Calculations with PBEsol in the unnamed code give the effective hole mass, volume per atom and minimum direct gap of the 10 crystals of space group Pmm2 shown in the table.

| crystal | hole mass (mₑ) | volume per atom (Å³) | minimum direct gap (eV) |
|---|---|---|---|
| ZrTiGePbO6 | 0.7 | 13.398 | 2.71 |
| Ta2O5 | 1.8 | 12.349 | 2.67 |
| TiSnPb2O6 | 0.5 | 13.142 | 2.15 |
| ZrTiSnPbO6 | 0.5 | 13.541 | 2.12 |
| Sr2TaBiO6 | 1.2 | 16.642 | 2.12 |
| MgZr2PbS6 | 0.9 | 27.111 | 1.66 |
| TaPb2BiO6 | 1.4 | 16.700 | 1.62 |
| Cs2Pb2IBr2Cl3 | 0.2 | 39.320 | 1.52 |
| Zr2CdPbS6 | 0.8 | 25.601 | 0.66 |
| Al6Sb5P | 0.3 | 27.513 | 0.62 |

Ta2O5 has the smallest volume per atom (12.349 Å³), and Cs2Pb2IBr2Cl3 the largest (39.320 Å³). The volume per atom broadly runs against the minimum direct gap: crystals whose minimum direct gap is larger mostly have a smaller volume per atom. Although the minimum direct gap of ZrTiGePbO6 is larger than that of Ta2O5 (2.71 eV against 2.67 eV), its volume per atom is larger (13.398 Å³ against 12.349 Å³).